### Maximum gap near the Fermi level, change in volume per atom and distance to the site's neighbours for a set of point defects in crystals that contain yttrium

For each of 9 point defects in crystals that contain yttrium the table gives maximum gap near the Fermi level, change in volume per atom and distance to the site's neighbours from PBEsol calculations run in the unnamed code.

| crystal | crystal structure | defect | max. gap near the Fermi level (eV) | change in volume (%) | mean distance to neighbours (Å) |
|---|---|---|---|---|---|
| LaYO3 | P-3m1 | 4.17% F | 3.69 | 0.413 | 2.3617 |
| YNbO4 | C2/c | 3.12% N | 2.59 | 0.300 | 1.9595 |
| YN | rock salt | 6.25% Sr | 0.21 | 1.397 | 2.5453 |
| YAl2N3 | P2_1/m | C-doped, cell of 24 atoms | 1.06 | 0.784 | 2.2532 |
| BaYAgTe3 | Cmcm | As-doped, cell of 36 atoms | 0.56 | -1.022 | 2.7577 |
| NaY2CuS4 | Cmcm | 6.25% As | 0.49 | 0.888 | 2.3991 |
| Y2ScInN4 | P4mm | S-doped, cell of 32 atoms | 0.39 | 2.763 | 2.5326 |
| YAl3In2N6 | P3m1 | O-doped, cell of 48 atoms | 0.94 | -0.348 | 2.2667 |
| YPtSb | half-Heusler | Co-doped, cell of 48 atoms | 0.44 | -0.662 | 2.7368 |

Crystals with a larger maximum gap near the Fermi level tend to have a smaller distance to the site's neighbours. The tendency fails for As-doped BaYAgTe3 compared with S-doped Y2ScInN4. Its maximum gap near the Fermi level is larger (0.56 eV against 0.39 eV), but its distance to the site's neighbours is larger (2.7577 Å against 2.5326 Å). A further exception is LaYO3 with 4.17% F compared with C-doped YAl2N3. The maximum gap near the Fermi level of LaYO3 with 4.17% F (3.69 eV) is larger than that of C-doped YAl2N3 (1.06 eV), but its distance to the site's neighbours (2.3617 Å) is larger than that of C-doped YAl2N3 (2.2532 Å). The maximum gap near the Fermi level ranges from 0.21 eV for YN with 6.25% Sr to 3.69 eV for LaYO3 with 4.17% F.